## Calculated distance to the site's neighbours and change in volume per atom of point defects in crystals that contain indium

This page collects calculated distance to the site's neighbours and change in volume per atom for 8 point defects in crystals that contain indium. The calculations used PBEsol as implemented in VASP.

| crystal | crystal structure | defect | mean distance to neighbours (Å) | change in volume (%) |
|---|---|---|---|---|
| InCu7O4 | C2/m | 8.33% N | 1.818 | -1.6 |
| GaInN2 | P3m1 | O-doped, cell of 36 atoms | 2.151 | 0.9 |
| InN | wurtzite | 5.56% C | 2.162 | 0.4 |
| In2AsP | P3m1 | 12.5% Ge | 2.488 | -1.4 |
| Ga3In2Sb2As3 | R3m | Si-doped, cell of 30 atoms | 2.502 | -1.8 |
| Al2In2SbP3 | Pm | Ge-doped, cell of 32 atoms | 2.508 | 0.8 |
| GaIn2BiP2 | P3m1 | 12.5% Se, −1% biaxial strain in the (0001) plane | 2.676 | 1.3 |
| InCuAgPt | Pmmm | 12.5% Zn | 2.820 | 0.3 |

No clear trend connects the change in volume per atom with the distance to the site's neighbours here.